Calculated band gap and mean nearest-neighbour distance of films that contain gallium

We calculate band gap and mean nearest-neighbour distance for 7 films that contain gallium with PBE, using VASP 6.6.1, and list them below.

```
crystal            crystal structure   film  band gap (eV)  mean nearest-neighbour distance (Å)
GaN(110)                 zinc blende  6.4 Å           1.51                                1.905
Ga3Sb2P(100)                   I-4m2  6.3 Å           0.00                                2.537
Al4GaSbAs4(11-20)                R3m  4.1 Å           1.75                                2.446
GaAu(100)                       Pnma  6.2 Å           0.00                                2.644
Al2GaAsP2(010)                  Imm2  7.9 Å           1.20                                2.373
Ga2In3As4P(11-20)                R3m  4.2 Å           1.57                                2.486
YGa2(11-20)                   P6/mmm  6.3 Å           0.00                                2.735
```

The mean nearest-neighbour distance ranges from 1.905 Å for GaN(110) to 2.735 Å for YGa2(11-20). Across the table, mean nearest-neighbour distances and band gaps mostly move in opposite directions. Not every pair follows the rule. The mean nearest-neighbour distance of Al4GaSbAs4(11-20) is larger than that of GaN(110), 2.446 Å against 1.905 Å, yet its band gap, 1.75 eV, is larger than that of GaN(110), 1.51 eV. Another case: Ga2In3As4P(11-20) shows a larger mean nearest-neighbour distance than Al2GaAsP2(010) does (2.486 Å and 2.373 Å), and still its band gap, at 1.57 eV, is larger than the 1.20 eV of Al2GaAsP2(010).